Calculations with PET-OMat-S in UPET gave the elastic constant C44, Poisson's ratio and Young's modulus of 18 crystals that contain zinc, which are listed in the table.

| crystal | structure | C44 (GPa) | Poisson's ratio | Young's modulus (GPa) |
|---|---|---|---|---|
| ZnCdF4 | I4_1/a | 13.21 | 0.409 | 40 |
| ZnCd7Se8 | P3m1 | 14.38 | 0.344 | 43 |
| ZnCd3Se3S | R3m | 15.91 | 0.333 | 49 |
| ZnTe | R3m | 17.11 | 0.287 | 52 |
| Mg2Zn5CdSe8 | R3m | 18.50 | 0.312 | 57 |
| MgZn2CdS4 | P3m1 | 18.94 | 0.330 | 61 |
| ZnAg2SiSe4 | I-4 | 22.76 | 0.347 | 47 |
| Zn2BeSeS2 | P3m1 | 30.08 | 0.284 | 89 |
| ZnSe | rock salt | 31.03 | 0.316 | 86 |
| ZnFeTe2 | P-3m1 | 31.78 | 0.294 | 79 |
| ZnAlAsS | R3m | 32.41 | 0.265 | 91 |
| Mg2ZnCdO4 | P3m1 | 35.86 | 0.344 | 103 |
| ZnCuP | half-Heusler | 50.40 | 0.289 | 112 |
| TiZnIn2N4 | P-6m2 | 55.94 | 0.337 | 132 |
| LaZnFeO4 | R3m | 58.70 | 0.347 | 115 |
| ZnBe6Ni | R-3m | 61.52 | 0.303 | 153 |
| TiZnNiCu | P4mm | 66.38 | 0.364 | 103 |
| ZnCu | CsCl type | 83.53 | 0.369 | 90 |

- At the two ends of the range of elastic constant C44 stood ZnCu with 83.53 GPa and ZnCdF4 with 13.21 GPa.
- In most pairs of crystals, the one with the higher Young's modulus also had the higher elastic constant C44.
- Not every pair followed it. ZnCuP had a higher Young's modulus than ZnCu (112 GPa against 90 GPa), but an elastic constant C44 of 50.40 GPa, which was lower than the 83.53 GPa of ZnCu.
- Another exception was found for TiZnIn2N4, which had a higher Young's modulus than TiZnNiCu (132 GPa and 103 GPa) but an elastic constant C44 that was lower (55.94 GPa and 66.38 GPa).
- ZnAlAsS and ZnCu showed that a similar Young's modulus (91 GPa against 90 GPa) need not mean a similar elastic constant C44: they had 32.41 GPa and 83.53 GPa.
- The 3 crystals that contain copper had a mean elastic constant C44 of 66.77 GPa, the others one of 30.54 GPa.